# Films with (001) faces, calculated work function, density of states near the Fermi level and maximum atomic spin moment

The table below lists the work function, density of states near the Fermi level and maximum atomic spin moment of 16 films with (001) faces, calculated at the PBEsol level with GPAW.

| crystal | crystal structure | film | work function (eV) | DOS within 0.2 eV of the Fermi level (states/eV per atom) | max. spin moment of an atom (μB) |
|---|---|---|---|---|---|
| CoNi2CuIr(001) | – | 12 Å, Ir at the surface | 5.48 | 1.300 | 1.691 |
| Co2PdIr(001) | – | 9 Å, Ir at the surface | 5.47 | 1.409 | 1.833 |
| Ni2Pt(001) | P2/m | 12.5 Å | 5.39 | 1.650 | 0.841 |
| Co2Cu(001) | P2/m | 12.1 Å | 5.06 | 1.067 | 1.741 |
| NiPd(001) | – | 9 Å, Pd at the surface | 4.99 | 1.486 | 0.864 |
| Mn2AlGaGe2(001) | – | 12 Å, Ga at the surface | 4.83 | 0.510 | 2.072 |
| Co(001) | fcc | 19.0 Å | 4.80 | 1.148 | 1.845 |
| CrFeSi2(001) | P2_1 | 9.0 Å | 4.75 | 0.889 | 1.687 |
| MnGa(001) | P2_13 | 4.7 Å | 4.58 | 0.776 | 2.510 |
| Co2Ni2Cu(001) | – | 12 Å, Co at the surface | 4.58 | 1.125 | 1.860 |
| FeCo(001) | P2/c | 5.7 Å | 4.51 | 1.084 | 2.763 |
| Co3Cu2(001) | C2/m | 3.9 Å | 4.49 | 1.166 | 1.722 |
| MnCu2Sn(001) | Cmcm | 4.3 Å | 4.39 | 0.571 | 3.636 |
| FeNi(001) | – | 8 Å, Fe at the surface | 4.28 | 0.897 | 2.834 |
| Ti3O5(001) | Cmcm | 14.9 Å | 3.20 | 0.502 | 0.001 |
| MnO(001) | rock salt | 6.5 Å | 3.20 | 0.389 | 4.156 |

A higher density of states near the Fermi level tends to go with a larger work function, although not in every case. This does not hold for every pair. Co3Cu2(001) has the higher density of states near the Fermi level (1.166 states/eV per atom against 0.510 states/eV per atom for Mn2AlGaGe2(001)), yet its work function is smaller: 4.49 eV against 4.83 eV. Mn2AlGaGe2(001) and Ti3O5(001) have nearly the same density of states near the Fermi level (0.510 states/eV per atom and 0.502 states/eV per atom) but clearly different work functions (4.83 eV and 3.20 eV).